## Mean nearest-neighbour distance and density of crystals of space group P-3m1 that contain selenium

Calculated data: mean nearest-neighbour distance and density of 12 crystals of space group P-3m1 that contain selenium. Method: PET-OMat-S. Program: UPET 0.3.1. The column for mean atomic mass is not computed. It is taken from the chemical formula.

| crystal | mean atomic mass (u) | mean nearest-neighbour distance (Å) | density (g/cm³) |
|---|---|---|---|
| Nd2SeO2 | 79.89 | 2.525 | 6.72 |
| Zn3TeSe2 | 80.28 | 2.719 | 6.35 |
| MgHfCu2Se4 | 80.72 | 2.362 | 5.58 |
| Zr2InSe3 | 89.03 | 2.840 | 5.99 |
| Ge3Te2Se | 92.01 | 2.928 | 5.97 |
| Ni2HgSe3 | 92.48 | 2.426 | 7.75 |
| Cd3TeSe2 | 103.80 | 2.914 | 6.79 |
| MgPb2Se3 | 112.60 | 2.949 | 6.95 |
| ZnHg2TeSe2 | 125.35 | 2.848 | 8.58 |
| ZnPb2Te2Se | 135.66 | 3.017 | 7.62 |
| Hg2SnTe2Se | 142.34 | 3.028 | 8.24 |
| Hg3TeSe2 | 147.89 | 2.939 | 9.44 |

There is a tendency here. Crystals with a larger mean nearest-neighbour distance usually have a higher mean atomic mass. An example that breaks the trend is Nd2SeO2, whose mean nearest-neighbour distance of 2.525 Å is larger than the 2.362 Å of MgHfCu2Se4, but whose mean atomic mass of 79.89 u is lower than the 80.72 u of MgHfCu2Se4. A further case runs against the trend. Zn3TeSe2 has a larger mean nearest-neighbour distance than Ni2HgSe3 (2.719 Å and 2.426 Å). Even so, the mean atomic mass of Zn3TeSe2 is lower than that of Ni2HgSe3 (80.28 u and 92.48 u).